### Mean nearest-neighbour distance, elastic constant C11 and elastic constant C33 computed for a set of crystals of three elements

The mean nearest-neighbour distance, elastic constant C11 and elastic constant C33 of 11 crystals of three elements were computed at the MACE-MPA-0 level with MACE. The table below collects the results.

```
crystal,structure,mean nearest-neighbour distance (Å),C11 (GPa),C33 (GPa)
Hf3Nb2O10,I4/mmm,2.188,403.1,542.1
GaCuS2,R-3m,2.210,93.8,257.6
NiPdSi,P3m1,2.347,243.8,126.0
GaAuS2,R-3m,2.363,94.1,279.2
NiPtSi,P-62m,2.406,267.2,191.3
Zn3PbS4,P3m1,2.416,82.3,99.7
AlInS3,R-3c,2.434,126.3,106.2
AlNi2Sb,P4mm,2.456,99.5,207.5
Al2CuIr,P4/mmm,2.584,223.7,254.6
In5As2P3,I-4m2,2.610,103.1,84.1
La2GaCu,P4/mmm,3.193,67.8,63.9
```

Crystals with a larger mean nearest-neighbour distance mostly had a lower elastic constant C33. Against this tendency, the elastic constant C33 of Al2CuIr (254.6 GPa) was higher than that of NiPdSi (126.0 GPa), even though its mean nearest-neighbour distance was larger (2.584 Å against 2.347 Å). Of all entries, the elastic constant C33 of Hf3Nb2O10 was highest (542.1 GPa), and that of La2GaCu was lowest (63.9 GPa).